We calculate the density of states near the Fermi level and change in volume per atom of 21 point defects in crystals that contain sulfur with r2SCAN+D3(BJ), using VASP, and collect the results below.

| crystal | crystal structure | defect | DOS within 0.4 eV of the Fermi level (states/eV per atom) | change in volume (%) |
|---|---|---|---|---|
| Sn2Te2SeS | P3m1 | 25% Bi | 0.33 | 0.733 |
| Pt3Se5S | R3 | 20% Bi | 0.27 | 1.633 |
| VS2 | P6_3/mmc | Sc-doped, cell of 24 atoms | 0.31 | 2.670 |
| Zr2Hf3Te5S5 | P3m1 | 25% Sc | 0.19 | −0.401 |
| VSnSe2S2 | P-3m1 | In-doped, cell of 24 atoms | 0.47 | −2.808 |
| VWSe2S2 | P3m1 | P-doped, cell of 24 atoms | 0.27 | −0.516 |
| TiMoSe2S2 | P3m1 | 25% As | 0.45 | 0.838 |
| Sb2Te2S | C2/m | 25% Bi | 0.19 | −3.324 |
| Pt4Te3Se3S2 | P3m1 | 16.7% Cl | 0.32 | 0.922 |
| TaMo3S8 | P-6m2 | 12.5% N | 0.06 | −4.535 |
| NbS2 | R3m | 25% Sb | 0.39 | 6.574 |
| PtTeS | P-3m1 | Sb-doped, cell of 24 atoms | 0.40 | −0.693 |
| HfTaTe2S2 | P3m1 | 12.5% Br | 0.39 | 0.520 |
| Ta2WMoS8 | Pmm2 | 12.5% Cl | 0.21 | −0.344 |
| TaW3S8 | Pmm2 | Bi-doped, cell of 24 atoms | 0.34 | 5.454 |
| TiMoS4 | P-6m2 | 11.1% Nb | 0.27 | 0.115 |
| TaMoSeS3 | P3m1 | In-doped, cell of 24 atoms | 0.17 | 2.413 |
| TiWMoS6 | P3m1 | 16.7% As | 0.47 | −0.485 |
| NbMo3Se4S4 | Pm | 12.5% Sb | 0.25 | 1.427 |
| TaWS4 | P-6m2 | V-doped, cell of 24 atoms | 0.44 | −0.181 |
| Nb2WMoS8 | Pmm2 | 25% Bi | 0.37 | 4.173 |

The change in volume per atom gives no useful indication of the density of states near the Fermi level here.